**Density, volume per atom and maximum zone-centre phonon frequency without LO shift across crystals that contain tin**

The table below lists density, volume per atom and maximum zone-centre phonon frequency without LO shift for 10 crystals that contain tin. These are calculated values, obtained with PET-OMat-S using UPET.

| crystal | structure | density (g/cm³) | volume per atom (Å³) | max. phonon at Γ, no LO shift (cm⁻¹) |
|---|---|---|---|---|
| NiAg5Sn2 | Pm | 9.47 | 18.30 | 158 |
| CuAgSnBi | P3m1 | 8.95 | 23.15 | 173 |
| GeSn2Pb | I2_12_12_1 | 6.12 | 35.06 | 191 |
| In2Ni3Sn2 | C2/m | 8.39 | 18.19 | 223 |
| Co3Cu3Sn2 | R-3m | 9.13 | 13.74 | 224 |
| Ge5Sn3 | P-43m | 5.24 | 28.48 | 236 |
| Ge3Sn | C2/m | 5.16 | 27.08 | 259 |
| CrSnS4 | Cmmm | 3.98 | 20.77 | 346 |
| Si4GeSn3 | P2 | 4.29 | 26.19 | 406 |
| Si2Ge3Sn2C | R3m | 4.81 | 22.59 | 534 |

Crystals with a higher density tend to have a lower maximum zone-centre phonon frequency without LO shift, though this is a tendency rather than a strict rule. Co3Cu3Sn2 goes against this. Its density is higher than that of GeSn2Pb (9.13 g/cm³ against 6.12 g/cm³), yet its maximum zone-centre phonon frequency without LO shift is higher (224 cm⁻¹ against 191 cm⁻¹). The highest density in the table belongs to NiAg5Sn2 (9.47 g/cm³), and the lowest to CrSnS4 (3.98 g/cm³).